# Computed elastic constant C11, bulk modulus, Poisson's ratio and volume per atom across crystals that contain carbon

The elastic constant C11, bulk modulus, Poisson's ratio and volume per atom of 14 crystals that contain carbon were computed in UPET at the PET-OMat-S level and are listed here.

| crystal | C11 (GPa) | bulk modulus (GPa) | Poisson's ratio | volume per atom (Å³) |
|---|---|---|---|---|
| Ta2NbC3 (P-6) | 377.59 | 250.98 | 0.293 | 12.3 |
| TiSi3C4 (P3m1) | 393.43 | 189.27 | 0.252 | 11.2 |
| In2CN (R-3m) | 242.38 | 136.22 | 0.271 | 13.6 |
| Ti2CrSiC4 (P3m1) | 291.17 | 169.38 | 0.329 | 11.9 |
| ZrTaInC (P-6m2) | 240.83 | 136.17 | 0.249 | 17.0 |
| GeC7 (P-43m) | 640.27 | 309.51 | 0.146 | 7.2 |
| SiC (R-3m) | 494.63 | 172.36 | 0.096 | 11.1 |
| Hf2TiNb2C5 (I4mm) | 486.82 | 252.96 | 0.215 | 11.6 |
| TaMoC2 (P-3m1) | 469.80 | 295.22 | 0.259 | 11.1 |
| Ge3C (R3m) | 131.47 | 81.68 | 0.262 | 17.6 |
| ZrAlC2 (P4/mmm) | 374.60 | 181.71 | 0.251 | 11.7 |
| ScTaC2 (R-3m) | 471.25 | 230.85 | 0.202 | 11.8 |
| GePb2C (P-4m2) | 71.01 | 53.51 | 0.351 | 26.0 |
| LiTiC2O6 (R32) | 150.85 | 65.95 | 0.321 | 10.3 |

GePb2C has the highest Poisson's ratio, 0.351, while SiC has the lowest, 0.096. Where the elastic constant C11 is higher, the Poisson's ratio is usually lower. The tendency fails for Ta2NbC3 and ZrTaInC. Although Ta2NbC3 has the higher elastic constant C11, 377.59 GPa against 240.83 GPa, its Poisson's ratio of 0.293 is higher than the 0.249 of ZrTaInC. SiC and Hf2TiNb2C5 have nearly the same elastic constant C11, 494.63 GPa and 486.82 GPa, but clearly different Poisson's ratios: 0.096 and 0.215.